### Calculated band gap, lattice parameter a, density and lattice parameter b for crystals of space group Immm that contain chlorine

The table below holds calculated values of band gap, lattice parameter a, density and lattice parameter b for 11 crystals of space group Immm that contain chlorine. All of them come from PBE runs in VASP 6.6.1.

| crystal | band gap (eV) | a (Å) | density (g/cm³) | b (Å) |
|---|---|---|---|---|
| KNa2Cl3 | 4.864 | 4.1507 | 2.018 | 6.0312 |
| K3BrCl2 | 4.622 | 4.5832 | 2.167 | 6.5070 |
| Cs3BrCl2 | 4.446 | 5.0706 | 3.281 | 7.1980 |
| Cs2CdClF3 | 3.554 | 4.6389 | 4.278 | 5.1920 |
| K4AgCl5 | 2.886 | 4.3570 | 2.445 | 6.2940 |
| Li4AgCl5 | 2.796 | 3.6989 | 2.831 | 5.2769 |
| Rb4AgCl5 | 2.771 | 4.4826 | 3.078 | 6.5916 |
| Na4AgCl5 | 2.684 | 4.0225 | 2.752 | 5.6635 |
| Ag3BrCl2 | 0.803 | 4.0207 | 5.713 | 5.6987 |
| Cu3BrCl2 | 0.157 | 3.6969 | 5.279 | 5.2690 |
| Cu4AgCl5 | 0.000 | 3.5524 | 4.862 | 5.7124 |

The table shows a tendency for the band gap to decrease as the density increases. Cs2CdClF3 breaks the pattern relative to Na4AgCl5. Its density is higher (4.278 g/cm³ against 2.752 g/cm³), and still its band gap is larger (3.554 eV against 2.684 eV). The density does not change in one direction along Li4AgCl5 2.831 g/cm³, Na4AgCl5 2.752 g/cm³, K4AgCl5 2.445 g/cm³, Rb4AgCl5 3.078 g/cm³, even though only one element descends its group.